The table reports bulk modulus, elastic constant C44 and c-axis lattice thermal conductivity at 300 K for 6 crystals of space group I-4m2. These values were not measured but calculated, with PBEsol in the unnamed plane-wave code.

```
crystal      bulk modulus (GPa)  C44 (GPa)  c-axis lattice thermal conductivity at 300 K (W/(m K))
Mg2Zn2CdSe5                54.6         26                                                       4
Ga3In2N5                  163.9        109                                                      47
GaIn2SbAs2                 53.4         32                                                       6
MgHg4S5                    59.5         24                                                       1
GaIn2Bi3                   37.6         20                                                       3
Mg2Zn2CdS5                 65.9         32                                                       6
```

In most cases, the bulk modulus is higher where the elastic constant C44 is higher. One deviation is seen for GaIn2SbAs2 compared with MgHg4S5: the elastic constant C44 is higher for GaIn2SbAs2 (32 GPa) than for MgHg4S5 (24 GPa), whereas the bulk modulus of GaIn2SbAs2 (53.4 GPa) is lower than that of MgHg4S5 (59.5 GPa). Values of the bulk modulus range from 37.6 GPa for GaIn2Bi3 to 163.9 GPa for Ga3In2N5.